Crystals of space group P2/m that contain sulfur: lattice parameter b and formation energy

The following table holds calculated lattice parameter b and formation energy for 15 crystals of space group P2/m that contain sulfur. We run all calculations with PET-OMat-S+D3(BJ) in UPET 0.3.1.

```
crystal,b (Å),formation energy (eV/atom)
W2SeS3,3.1829,-0.853
Hf3TiS8,3.5562,-1.621
TiPtS4,3.4907,-0.867
PtSnSe2S2,3.7445,-0.466
W2Se3S,3.2462,-0.654
GeSnS4,3.5468,-0.432
ZrSnS4,3.6378,-1.046
HfPtS4,3.5917,-1.006
ZrHfS4,3.6220,-1.689
Sn2TeSe2S,3.8742,-0.324
ZrSn3S8,3.6591,-0.796
ZrHf2TiS8,3.5638,-1.611
Mo2Se3S,3.2435,-0.765
Ca2Mg4Se3S3,3.8520,-1.665
FeSeS,3.4632,-0.557
```

The table places Sn2TeSe2S at one end of the lattice parameter b range, with 3.8742 Å, and W2SeS3 at the other, with 3.1829 Å. In this table, lattice parameter b and formation energy show no clear relation.